Calculated longitudinal speed of sound, lattice parameter b and lattice parameter c for crystals of space group Imm2 that contain sulfur

The table lists the longitudinal speed of sound, lattice parameter b and lattice parameter c of 6 crystals of space group Imm2 that contain sulfur, calculated with r2SCAN in the unnamed plane-wave code.

| crystal | longitudinal speed of sound (km/s) | b (Å) | c (Å) |
|---|---|---|---|
| Zn3SeS2 | 5.1 | 11.629 | 5.48 |
| Mg3SeS2 | 5.7 | 12.217 | 5.75 |
| ZnHg2S3 | 3.7 | 12.168 | 5.78 |
| Cd3SeS2 | 4.0 | 12.653 | 5.96 |
| ZnHg2TeS2 | 3.4 | 12.500 | 6.01 |
| Hg3SeS2 | 3.1 | 12.764 | 6.01 |

- Values of longitudinal speed of sound range from 3.1 km/s for Hg3SeS2 to 5.7 km/s for Mg3SeS2.
- On the whole, the lattice parameter c falls as the longitudinal speed of sound rises.
- For Mg3SeS2 and Zn3SeS2 the order is different: Mg3SeS2 has the higher longitudinal speed of sound (5.7 km/s versus 5.1 km/s), while its lattice parameter c (5.75 Å) is larger than that of Zn3SeS2 (5.48 Å).
- With one element replaced by the next one down its group each time, the longitudinal speed of sound falls throughout: Zn3SeS2 5.1 km/s, Cd3SeS2 4.0 km/s, Hg3SeS2 3.1 km/s.
- Averaged over the 3 crystals that contain mercury, the longitudinal speed of sound is 3.4 km/s. The remaining crystals average 4.9 km/s.